For 7 crystals of space group I-4, we calculated the density and volume per atom with PET-MAD-S 1.6+D3(BJ), using UPET. The results are given below. The mean atomic mass is not a calculated result but follows directly from the chemical formula.

```
crystal	mean atomic mass (u)	density (g/cm³)	volume per atom (Å³)
Al5Sb4As	69.69	4.18	27.66
GaInAg2Se4	89.52	5.74	25.92
Ga2CdS4	54.30	4.04	22.33
ZnAlInS4	47.92	3.63	21.92
AlGaAg2S4	55.09	4.35	21.02
CsAs4F13	37.75	3.83	16.37
Si4GeC5	24.50	3.86	10.55
```

Where the mean atomic mass is higher, the density is usually higher too. The trend does not hold for ZnAlInS4 and Si4GeC5. Although the mean atomic mass of ZnAlInS4 is higher (47.92 u compared with 24.50 u), its density is lower, at 3.63 g/cm³ against 3.86 g/cm³. ZnAlInS4 is less dense than Si4GeC5 although its atoms are heavier, because they take up more room (21.92 Å³ per atom against 10.55 Å³). The highest density in the set belongs to GaInAg2Se4, at 5.74 g/cm³, while ZnAlInS4 has the lowest density, at 3.63 g/cm³.